## Crystals of space group R3m that contain oxygen and their elastic constant C12, volume per atom and Grüneisen parameter

VASP was used with PBEsol for all entries. The table holds elastic constant C12, volume per atom and Grüneisen parameter. It covers 6 crystals of space group R3m that contain oxygen.

```
crystal,C12 (GPa),volume per atom (Å³),Grüneisen parameter at 300 K
RbIO3,18,17.86,1.63
Rb2IBrO6,14,17.86,1.67
RbBrO3,13,17.64,1.58
NaCNO,13,14.19,1.31
ZnCdO2,90,13.92,0.47
MgZnO2,104,11.86,0.70
```

The Grüneisen parameter and the volume per atom tend to rise together. A larger Grüneisen parameter usually comes with a larger volume per atom. Some crystals may not follow. Not every pair fits. MgZnO2 has the larger Grüneisen parameter, 0.70 compared with 0.47 for ZnCdO2. Its volume per atom, 11.86 Å³, is smaller than the 13.92 Å³ of ZnCdO2. Rb2IBrO6 has the largest Grüneisen parameter in the table, at 1.67. ZnCdO2 has the smallest, at 0.47.